# Volume per atom and band gap of crystals of space group P-1

Using CP2K with PBE, I obtained volume per atom and band gap for 16 crystals of space group P-1. These are listed in the table. The mean atomic mass is not a result of the calculations. It follows directly from the formula. PBE usually gives volumes slightly larger than measured ones, and so densities slightly too low.

```
crystal      mean atomic mass (u)  volume per atom (Å³)  band gap (eV)
TaNbMo2As4                     96                  17.3          0.000
ZrTi2NbO8                      34                  11.7          0.000
Zn2Al3                         42                  16.2          0.000
Zr7As4O8                       56                  16.9          0.193
Pb5SeS4                       124                  28.0          0.387
Pb5TeS4                       129                  29.0          0.484
Si4GeC                         33                  17.1          0.522
Zr7P4O8                        47                  16.3          0.623
RbSb2S4                        65                  29.6          1.194
VBi2SbO8                       60                  13.0          1.213
ZrTi2GeO8                      32                  11.1          1.355
ZrTi2SiO8                      29                  10.6          1.438
Rb4SnO4                        58                  23.9          2.051
K4SnO4                         38                  21.1          2.350
CaAl2Ga2O7                     29                  13.5          3.083
Ba3Ge2B6O16                    33                  12.5          4.037
```

The mean atomic mass and the volume per atom tend to rise together: a higher mean atomic mass usually comes with a larger volume per atom. VBi2SbO8 and Si4GeC are an exception. VBi2SbO8 has the higher mean atomic mass (60 u against 33 u). Yet its volume per atom is smaller, at 13.0 Å³ against 17.1 Å³. Among the entries, 3 crystals contain sulfur. Their mean volume per atom comes to 28.9 Å³, while the remaining crystals give 15.5 Å³. Of all the crystals, RbSb2S4 has the largest volume per atom, at 29.6 Å³, and ZrTi2SiO8 has the smallest, at 10.6 Å³.